The table below lists the minimum direct gaps of 13 crystals that contain tin, calculated with HSE06@PBE in GPAW 26.7.0. The calculations start from structures that had been relaxed beforehand with PBEsol. Unlike the other columns, the mean atomic mass comes from the formula alone and not from the calculations.

\begin{tabular}{lrr}
\hline
crystal & mean atomic mass (u) & minimum direct gap (eV) \\
\hline
SnPI (Cm) & 92.19 & 1.076 \\
Sn2SeS3 (Ima2) & 68.76 & 1.445 \\
Hf4Zn3SnO12 (Im-3) & 61.04 & 4.877 \\
SiSn (P6\_3/mmc) & 73.40 & 0.816 \\
Ca2ZrSnO6 (P4/mmm) & 38.61 & 4.964 \\
K2SnF6 (P-3m1) & 34.54 & 7.666 \\
Rb2SnCl6 (Fm-3m) & 55.82 & 3.830 \\
BaSn2PbO6 (Pmm2) & 67.79 & 3.410 \\
Na2CdSnS4 (I-42m) & 50.67 & 3.139 \\
Cs2SnI4Br2 (Imm2) & 116.88 & 0.999 \\
Ge3SnTe2Se2 (Cm) & 93.72 & 0.577 \\
Mg4CdSnO6 (P-3m1) & 35.36 & 1.729 \\
HfZn2SnO6 (P2\_1/c) & 52.40 & 4.196 \\
\hline
\end{tabular}

Among these crystals, K2SnF6 has the largest minimum direct gap, at 7.666 eV, and Ge3SnTe2Se2 the smallest, at 0.577 eV. Taken as a whole, the table shows a tendency for the minimum direct gap to be smaller in crystals whose mean atomic mass is higher. Not every pair follows the pattern. For Hf4Zn3SnO12 and Mg4CdSnO6, the mean atomic masses are 61.04 u and 35.36 u, so Hf4Zn3SnO12 has the higher mean atomic mass, yet the minimum direct gaps are 4.877 eV and 1.729 eV, and the minimum direct gap of Hf4Zn3SnO12 is the larger one.